Calculations with PET-OMAD-S in UPET 0.3.1 supply the mean nearest-neighbour distance, transverse speed of sound and elastic constant C12 of 10 crystals of space group R3m, and the table collects the results.

| crystal | mean nearest-neighbour distance (Å) | transverse speed of sound (km/s) | C12 (GPa) |
|---|---|---|---|
| GaBN2 | 1.65 | 5.081 | 173.78 |
| HfTi3CN3 | 2.14 | 4.607 | 120.51 |
| ZrNbSiC | 2.34 | 3.030 | 104.83 |
| Al2NiCu | 2.46 | 2.603 | 89.85 |
| MgZn4Hg3S8 | 2.37 | 2.049 | 46.20 |
| Si3Sn | 2.43 | 3.084 | 45.76 |
| Cd5Se4S | 2.60 | 1.640 | 42.51 |
| AlGa3InAs5 | 2.47 | 2.545 | 38.85 |
| Zn4Te3Se | 2.56 | 2.062 | 34.43 |
| Rb2IBrO6 | 2.03 | 1.795 | 12.93 |

The table suggests that the transverse speed of sound follows the elastic constant C12 in the same direction, so that a higher elastic constant C12 generally goes along with a higher transverse speed of sound. Al2NiCu and Si3Sn run against this tendency. Al2NiCu has the higher elastic constant C12 (89.85 GPa against 45.76 GPa), while its transverse speed of sound of 2.603 km/s is lower than the 3.084 km/s of Si3Sn. It should be kept in mind that such calculations say nothing about whether every one of these crystals can be made. Some of them are known only on paper.